The lattice parameter c, volume per atom and lattice parameter b below were calculated for 10 crystals of space group Pna2_1 that contain nitrogen with PET-OMAD-S, using UPET.

| crystal | c (Å) | volume per atom (Å³) | b (Å) |
|---|---|---|---|
| ZnGeN2 | 5.19 | 11.318 | 6.4138 |
| ScGaN2 | 5.13 | 12.639 | 6.7830 |
| ZnSiN2 | 5.02 | 10.270 | 6.2481 |
| ScInN2 | 5.50 | 14.787 | 7.0474 |
| MgSiN2 | 4.99 | 10.673 | 6.4769 |
| InAlN2 | 5.37 | 12.735 | 6.6421 |
| ScBN2 | 4.60 | 9.017 | 6.3890 |
| GaInN2 | 5.45 | 13.298 | 6.7367 |
| BeSiN2 | 4.67 | 8.349 | 5.7427 |
| MgGeN2 | 5.18 | 11.793 | 6.6175 |

Volume per atom ranges from 8.349 Å³ for BeSiN2 to 14.787 Å³ for ScInN2. Crystals with a larger volume per atom mostly have a larger lattice parameter b as well. Against this tendency, the volume per atom of ZnGeN2 exceeds that of MgSiN2 (11.318 Å³ against 10.673 Å³), while its lattice parameter b is smaller: 6.4138 Å against 6.4769 Å. The 3 crystals that contain indium have a mean volume per atom of 13.607 Å³. The others average 10.580 Å³.